**Crystals that contain selenium: band gaps**

Using VASP 6.6.1 at the G0W0@HSE06 level, we calculated the band gaps of 8 crystals that contain selenium. The values are listed below. Each crystal structure was first relaxed with r2SCAN+rVV10, and the calculations were then performed on the relaxed structures. The mean atomic mass is not a result of the calculations. It follows directly from the chemical formula.

\begin{tabular}{lrr}
\hline
crystal & band gap (eV) & mean atomic mass (u) \\
\hline
Ge4Te3Se (Pm) & 0.3 & 94.04 \\
Ge3Te2Se (P3m1) & 0.6 & 92.01 \\
Mo2TeSe2S (P3m1) & 1.1 & 84.92 \\
GeSn3Se4 (Cmc2\_1) & 1.2 & 93.08 \\
GeSe (Pnma) & 1.3 & 75.80 \\
MoSe2 (P6\_3/mmc) & 1.4 & 84.63 \\
Se2C (rutile) & 4.3 & 56.65 \\
Se2C (Pa-3) & 4.6 & 56.65 \\
\hline
\end{tabular}

If the crystals are compared in pairs, the one with the larger band gap usually has the lower mean atomic mass. GeSn3Se4 and Ge3Te2Se go against this tendency. The band gap is larger for GeSn3Se4 (1.2 eV) than for Ge3Te2Se (0.6 eV), whereas the mean atomic mass of GeSn3Se4, 93.08 u, is higher than that of Ge3Te2Se, 92.01 u. The 4 crystals that contain germanium have a mean band gap of 0.8 eV, compared with 2.8 eV for the others. The largest band gap here is that of Se2C (Pa-3), 4.6 eV, and the smallest is found for Ge4Te3Se, 0.3 eV.